## Crystals of four elements: band gap and elastic constant C13

Listed below are 11 crystals of four elements with their band gap and elastic constant C13. These are calculated values, obtained with PBE in CP2K 2026.2.

| crystal | band gap (eV) | C13 (GPa) |
|---|---|---|
| CsTlBrCl (P4mm) | 2.983 | 4 |
| TiZn2GeO6 (R3) | 2.461 | 97 |
| NaLaTi2O6 (P4/mmm) | 1.871 | 122 |
| AlInCdO4 (R3m) | 0.869 | 112 |
| GaCd2CuS4 (I-42m) | 0.436 | 52 |
| GaTlAsP (R3m) | 0.000 | 26 |
| In4AsP2N (R3m) | 0.000 | 37 |
| CdHgTeS (P3m1) | 0.000 | 27 |
| YPbPS (P4/mmm) | 0.000 | 21 |
| LuCo2SiGe (I4mm) | 0.000 | 100 |
| ZnCdHgTe3 (P3m1) | 0.000 | 24 |

- The elastic constant C13 is highest for NaLaTi2O6 and lowest for CsTlBrCl, at 122 GPa and 4 GPa.
- There is no evident connection between the band gap and the elastic constant C13 among these crystals.
- The 3 crystals that contain oxygen have a mean elastic constant C13 of 110 GPa, the others one of 36 GPa.